# Calculated elastic constant C33, shear modulus, density of states near the Fermi level and Fermi velocity of crystals of two elements

The table below lists the elastic constant C33, shear modulus, density of states near the Fermi level and Fermi velocity of 6 crystals of two elements, all calculated with PBE+D3(BJ) in CP2K.

| crystal | C33 (GPa) | shear modulus (GPa) | DOS within 0.2 eV of the Fermi level (states/eV per atom) | mean Fermi velocity (×10⁵ m/s) |
|---|---|---|---|---|
| InSn (NiAs type) | 61.2 | 8 | 0.51 | 10.27 |
| LaC2 (I4/mmm) | 385.1 | 35 | 0.30 | 8.37 |
| BaSi2 (P6/mmm) | 100.7 | 22 | 0.51 | 5.64 |
| Ge3Pb (P3m1) | 94.5 | 26 | 0.17 | 4.39 |
| AuSn (NiAs type) | 157.3 | 22 | 0.32 | 11.37 |
| SrAu2 (P6/mmm) | 54.0 | 21 | 0.32 | 8.21 |

On the whole, the shear modulus is higher in crystals whose elastic constant C33 is higher, although not in every case. A counterexample is provided by AuSn and Ge3Pb. With an elastic constant C33 of 157.3 GPa, AuSn lies above Ge3Pb at 94.5 GPa, but its shear modulus, at 22 GPa, is lower than the 26 GPa found for Ge3Pb. In this set, no crystal exceeds LaC2 in elastic constant C33 (385.1 GPa), and none falls below SrAu2 (54.0 GPa).